Calculations with r2SCAN in VASP give the band gaps of the 14 crystals that contain lead listed in the table below. The structures used here are not relaxed with the present method but had been relaxed earlier with rev-vdW-DF2. One column stands apart: the mean atomic mass is fixed by the formula and is not a result of the calculations.

```
crystal      structure  mean atomic mass (u)  band gap (eV)
PbTe         rock salt                   167            1.1
HgPb2I6           P3m1                   153            1.5
PbSe         CsCl type                   143            0.0
Pb4TeSeS2         Pmm2                   137            0.4
HgPbSeS         P6_3mc                   130            0.9
Ta4Ge3Pb4C5       P3m1                   114            0.0
GePb7O8             Cm                   103            1.4
Ge3Sn4Pb4C5       P3m1                    99            0.0
Ge2PbC            P3m1                    91            0.0
Pb3As4P2Cl4       P3m1                    87            0.0
MgPb2O3           P4mm                    81            2.2
Pb3SO6          P2_1/m                    75            3.2
SiPbP2             R3m                    74            0.5
Si3SnPbC3          R3m                    56            0.0
```

For Pb3SO6 the mean atomic mass is 75 u, for SiPbP2 it is 74 u, hardly different. The band gap of the two, 3.2 eV and 0.5 eV, differs clearly. Between the mean atomic mass and the band gap no clear relation can be seen in this table.